The table below lists the band gap, electron affinity and ionisation energy of 14 films with (100) faces, calculated with HSE06 in VASP. The geometries used here come from an earlier relaxation with PBE.

\begin{tabular}{lrrrrr}
\hline
crystal & crystal structure & film & band gap (eV) & electron affinity (eV) & ionisation energy (eV) \\
\hline
GeSnO4(100) & P-42\_1m & 4.7 Å & 4.1 & 5.548 & 9.685 \\
TiO2(100) & rutile & 13.9 Å & 3.7 & 4.888 & 8.604 \\
YTaO4(100) & I-4m2 & 8.0 Å & 5.0 & 2.613 & 7.643 \\
ZrO2(100) & P4\_2/nmc & 12.7 Å & 4.9 & 1.678 & 6.568 \\
Cd3TeSeS(100) & Imm2 & 8.9 Å & 2.0 & 3.982 & 5.955 \\
PbSbBrO2(100) & I4mm & 5.9 Å & 1.9 & 3.994 & 5.869 \\
Cu3I2Br(100) & Imm2 & 8.5 Å & 2.9 & 2.844 & 5.793 \\
Al2InAs2P(100) & Imm2 & 6.1 Å & 1.0 & 4.684 & 5.734 \\
In3AsP2(100) & I-4m2 & 4.3 Å & 2.4 & 3.281 & 5.653 \\
Al5AsP4(100) & I-4 & 13.2 Å & 1.0 & 4.419 & 5.458 \\
CaLaAlO4(100) & I4mm & 9.3 Å & 3.8 & 1.565 & 5.396 \\
GaIn2Sb3(100) & I-4m2 & 4.6 Å & 1.3 & 3.848 & 5.185 \\
Sn4PbSe5(100) & I4/mmm & 8.6 Å & 1.3 & 3.620 & 4.920 \\
Cs5Sr2BiSb2(100) & I4mm & 12.0 Å & 0.5 & 1.823 & 2.293 \\
\hline
\end{tabular}

Crystals with a larger band gap tend to have a higher ionisation energy as well. The trend does not hold for every pair. CaLaAlO4(100) has the larger band gap (3.8 eV against 1.9 eV), yet its ionisation energy is lower than that of PbSbBrO2(100) (5.396 eV against 5.869 eV).